Listed are 9 crystals of four elements with their bulk modulus, maximum zone-centre phonon frequency without LO shift and shear modulus, as calculated with PBEsol in the unnamed code. The mean atomic mass is not a calculated result but follows from the formula.

<table>
<tr><th>crystal</th><th>structure</th><th>bulk modulus (GPa)</th><th>max. phonon at Γ, no LO shift (cm⁻¹)</th><th>mean atomic mass (u)</th><th>shear modulus (GPa)</th></tr>
<tr><td>ZnSi2SnO7</td><td>C2</td><td>163.6</td><td>1123</td><td>32.0</td><td>38.20</td></tr>
<tr><td>LuScSi2O7</td><td>C2</td><td>157.1</td><td>1079</td><td>35.3</td><td>68.07</td></tr>
<tr><td>Ba3ZrTi2O9</td><td>P-3m1</td><td>173.3</td><td>771</td><td>49.5</td><td>108.49</td></tr>
<tr><td>TaNb3V2C6</td><td>C2/m</td><td>317.9</td><td>726</td><td>52.8</td><td>212.13</td></tr>
<tr><td>ScGa2Cu3O6</td><td>C2/m</td><td>158.3</td><td>697</td><td>39.3</td><td>53.77</td></tr>
<tr><td>Ti3NbCN3</td><td>Cm</td><td>298.5</td><td>686</td><td>36.3</td><td>195.99</td></tr>
<tr><td>Y6ScAlN8</td><td>C2/m</td><td>178.5</td><td>599</td><td>44.8</td><td>115.10</td></tr>
<tr><td>HfTiWSi6</td><td>P2</td><td>175.0</td><td>415</td><td>64.3</td><td>137.39</td></tr>
<tr><td>ZnCuAgPt</td><td>Pmm2</td><td>162.3</td><td>203</td><td>108.0</td><td>37.32</td></tr>
</table>

A higher shear modulus generally goes with a higher bulk modulus in this set. The trend does not hold for LuScSi2O7 and ZnSi2SnO7. With 68.07 GPa against 38.20 GPa, the shear modulus of LuScSi2O7 is higher, while its bulk modulus, 157.1 GPa against 163.6 GPa, is lower.